### Grüneisen parameter and elastic constant C13 calculated for crystals of space group P4/mmm

Calculated values of Grüneisen parameter and elastic constant C13 are given below for 10 crystals of space group P4/mmm. All were obtained with PBEsol using VASP 6.6.1.

| crystal | Grüneisen parameter at 300 K | C13 (GPa) |
|---|---|---|
| IrRu | 2.46 | 245 |
| NbCo2Rh | 2.03 | 190 |
| CoRuSi2 | 2.47 | 168 |
| ZnNiCu2 | 2.00 | 139 |
| ZrTiC2 | 1.71 | 108 |
| WMoSi4 | 1.67 | 98 |
| Hg2Pt | 1.63 | 92 |
| TiAl | 1.39 | 91 |
| K2PdCl4 | 1.41 | 8 |
| CsRbI2 | 1.66 | 6 |

Among the crystals listed, IrRu has the highest elastic constant C13, at 245 GPa, and CsRbI2 the lowest, at 6 GPa. The Grüneisen parameter is mostly larger where the elastic constant C13 is higher. An exception is formed by TiAl and CsRbI2: the elastic constant C13 of TiAl (91 GPa) is higher than that of CsRbI2 (6 GPa), yet its Grüneisen parameter (1.39) is smaller than that of CsRbI2 (1.66).